Data set of films that contain barium: band gap and surface energy

Each row of the table is one of 13 films that contain barium, and the columns give its band gap and surface energy. The numbers were calculated in VASP with PBEsol.

```
crystal          crystal structure    film  band gap (eV)  surface energy (J/m²)
BaGeO3(001)             P2_12_12_1  12.8 Å            3.5                   0.38
BaMoS3(10-10)             P6_3/mmc  11.5 Å            0.0                   0.31
BaTaS3(10-10)             P6_3/mmc  11.7 Å            0.0                   0.29
BaZn2P2(101)                I4/mmm   7.6 Å            0.6                   0.72
Ba2LaTaO6(010)                C2/m   9.1 Å            2.1                   1.20
BaCaSi4(110)                C222_1   6.5 Å            0.0                   0.76
BaZn2As2(101)               I4/mmm   3.9 Å            0.6                   0.63
BaSeS3(100)                 P2_1/m  16.3 Å            1.1                   0.32
BaTe3(100)                 P-42_1m   7.9 Å            1.0                   0.24
BaSrI2F2(010)               P2_1/m   6.8 Å            4.0                   0.33
BaSi2(11-20)                P6/mmm  10.3 Å            0.0                   0.47
BaH2(100)                     Pnma   6.6 Å            2.5                   0.44
BaTaSbO6(11-20)               P312   5.4 Å            2.5                   0.87
```

We see no clear connection between the band gap and the surface energy of these crystals. The surface energy ranges from 0.24 J/m² for BaTe3(100) to 1.20 J/m² for Ba2LaTaO6(010).